Below are calculated values of defect formation energy and maximum gap near the Fermi level for 11 point defects in crystals that contain selenium. All calculations used PBE in ABINIT 10.8.3.

| crystal | crystal structure | defect | defect formation energy (eV) | max. gap near the Fermi level (eV) |
|---|---|---|---|---|
| Mg2Zn3Te4Se | R3m | Te vacancy (site 4 of 4), cell of 29 atoms | 3.064 | 0.57 |
| Cd3SeS2 | P3m1 | Se vacancy, cell of 23 atoms | 2.667 | 0.95 |
| LiGaSeS | P3m1 | Li vacancy, cell of 35 atoms | 2.369 | 0.88 |
| Sn4SeS7 | R3m | S-on-Sn antisite (next to 6 S), cell of 24 atoms | 2.985 | 0.95 |
| Zn5CdSe2S4 | P3m1 | Se vacancy (next to 4 Zn), cell of 35 atoms | 3.387 | 1.19 |
| Zn2Hg2SeS3 | Pmm2 | S vacancy (site 2 of 2), cell of 31 atoms | 1.348 | 1.06 |
| BaPbSeS | R3m | Pb vacancy, cell of 27 atoms | 3.246 | 1.98 |
| CdHgSeS | R3m | Cd interstitial, cell of 29 atoms | 1.008 | 0.37 |
| ZnHgTeSe | Pmm2 | Te vacancy, +0.5% biaxial strain in the (100) plane, cell of 31 atoms | 1.260 | 0.46 |
| Zn3CdSe2S2 | P3m1 | Zn vacancy (next to 4 Se), cell of 31 atoms | 3.229 | 1.22 |
| TiSn3Se2S6 | Cm | Sn vacancy (next to 5 S and 1 Se), cell of 23 atoms | 1.742 | 0.56 |

Crystals with a larger maximum gap near the Fermi level mostly have a higher defect formation energy as well. One exception is the S vacancy in Zn2Hg2SeS3 against the Te vacancy in Mg2Zn3Te4Se: the S vacancy in Zn2Hg2SeS3 has the larger maximum gap near the Fermi level (1.06 eV against 0.57 eV), yet its defect formation energy is lower (1.348 eV against 3.064 eV).

All defects are neutral, and defect energies refer to atoms exchanged with the pure elements.